### Crystals of space group Ima2: lattice parameter c, formation energy and mean nearest-neighbour distance

The table below lists lattice parameter c, formation energy and mean nearest-neighbour distance for 6 crystals of space group Ima2, calculated with PBE+D3 in CP2K 2026.2. Note on the mass column: it is determined by the formula and involves no calculation.

\begin{tabular}{lrrrr}
\hline
crystal & c (Å) & formation energy (eV/atom) & mean atomic mass (u) & mean nearest-neighbour distance (Å) \\
\hline
MgSnN2 & 5.7119 & 0.062 & 42.8 & 2.0485 \\
Sr2In2O5 & 5.9224 & -2.154 & 53.9 & 2.1923 \\
In2Pb2O5 & 6.0043 & -1.274 & 80.4 & 2.1976 \\
Ba2In2O5 & 6.0495 & -2.095 & 64.9 & 2.2444 \\
MgSnSb2 & 8.4246 & -0.075 & 96.6 & 2.9875 \\
BaSrHgBi2 & 7.3643 & -0.689 & 168.7 & 3.1973 \\
\hline
\end{tabular}

- The lattice parameter c of MgSnSb2 is the largest in the set (8.4246 Å), and that of MgSnN2 is the smallest (5.7119 Å).
- As a rule, lattice parameter c and mean nearest-neighbour distance go up together here: a larger lattice parameter c mostly comes with a larger mean nearest-neighbour distance.
- MgSnSb2 and BaSrHgBi2 do not fit the tendency. The lattice parameter c of MgSnSb2 is larger (8.4246 Å against 7.3643 Å), while its mean nearest-neighbour distance is smaller (2.9875 Å against 3.1973 Å).
- For the 3 entries that contain indium, the average lattice parameter c comes to 5.9921 Å, and for the remainder to 7.1669 Å.